Listed below are the distance to the site's neighbours and substitution energy of 10 indium-doped crystals. All values were calculated at the PBEsol level, with the unnamed plane-wave code used throughout.

```json
[
  {"crystal": "CoSi2", "crystal structure": "fluorite", "defect": "In-doped, cell of 48 atoms", "mean distance to neighbours (Å)": 2.62, "substitution energy (eV)": 4.0},
  {"crystal": "NiSi2", "crystal structure": "fluorite", "defect": "In-doped, cell of 48 atoms", "mean distance to neighbours (Å)": 2.62, "substitution energy (eV)": 4.9},
  {"crystal": "ZrN", "crystal structure": "rock salt", "defect": "In-doped, cell of 32 atoms", "mean distance to neighbours (Å)": 2.28, "substitution energy (eV)": 5.3},
  {"crystal": "Zn2SiO4", "crystal structure": "I-42d", "defect": "In-doped, cell of 42 atoms", "mean distance to neighbours (Å)": 2.12, "substitution energy (eV)": 1.6},
  {"crystal": "Ag", "crystal structure": "fcc", "defect": "In-doped, cell of 27 atoms", "mean distance to neighbours (Å)": 2.89, "substitution energy (eV)": -0.2},
  {"crystal": "NbN", "crystal structure": "NiAs type", "defect": "In-doped, cell of 36 atoms", "mean distance to neighbours (Å)": 2.31, "substitution energy (eV)": 4.9},
  {"crystal": "Al", "crystal structure": "I4/mmm", "defect": "In-doped, cell of 36 atoms", "mean distance to neighbours (Å)": 2.92, "substitution energy (eV)": 0.7},
  {"crystal": "Ge2Sn3", "crystal structure": "Cm", "defect": "In-doped, cell of 30 atoms", "mean distance to neighbours (Å)": 3.10, "substitution energy (eV)": 0.1},
  {"crystal": "FeCo", "crystal structure": "CsCl type", "defect": "In-doped, cell of 32 atoms", "mean distance to neighbours (Å)": 2.55, "substitution energy (eV)": 0.6},
  {"crystal": "MgSiO3", "crystal structure": "R-3", "defect": "In-doped, cell of 40 atoms", "mean distance to neighbours (Å)": 2.10, "substitution energy (eV)": 6.8}
]
```

Of all entries, In-doped Ge2Sn3 has the largest distance to the site's neighbours and In-doped MgSiO3 the smallest, with 3.10 Å and 2.10 Å respectively. The distance to the site's neighbours and the substitution energy are found to change in opposite directions in most cases. Not every pair fits. For In-doped NiSi2 the distance to the site's neighbours is 2.62 Å and the substitution energy is 4.9 eV. For In-doped Zn2SiO4 they are 2.12 Å and 1.6 eV. The substitution energy of In-doped NiSi2 is higher, although its distance to the site's neighbours is larger.

Only neutral defects are treated here, and the pure elements serve as the reservoir for exchanged atoms in the energies.